## Barium vacancies: defect formation energy and density of states near the Fermi level

Calculated values of defect formation energy and density of states near the Fermi level are given for 8 barium vacancies. All calculations were carried out in Quantum ESPRESSO 7.5 at the PBEsol level.

```
crystal	crystal structure	defect	defect formation energy (eV)	DOS within 0.4 eV of the Fermi level (states/eV per atom)
Ba2ZrTaO6	P4/mmm	Ba vacancy, cell of 29 atoms	2.15	0.10
Ba2TiNbO6	P4/mmm	Ba vacancy, cell of 29 atoms	4.00	0.11
BaPd2	cubic Laves	Ba vacancy, cell of 23 atoms	0.24	0.33
BaCoO3	P6_3/mmc	Ba vacancy, cell of 29 atoms	7.69	0.42
BaPd2As2	P4/mmm	Ba vacancy, cell of 29 atoms	4.04	0.51
BaRh2As2	I4/mmm	Ba vacancy, cell of 24 atoms	2.48	0.56
BaSi2	P6/mmm	Ba vacancy, cell of 35 atoms	3.09	0.56
Ba2Mg	I4/mcm	Ba vacancy, cell of 23 atoms	0.95	1.45
```

At the upper end of the range of defect formation energy lies the Ba vacancy in BaCoO3 with 7.69 eV. At the lower end lies the Ba vacancy in BaPd2 with 0.24 eV. In this table, the defect formation energy does not follow the density of states near the Fermi level in any clear way. When the table is divided into the 3 crystals that contain oxygen and the rest, mean values of the defect formation energy of 4.61 eV and 2.16 eV are found.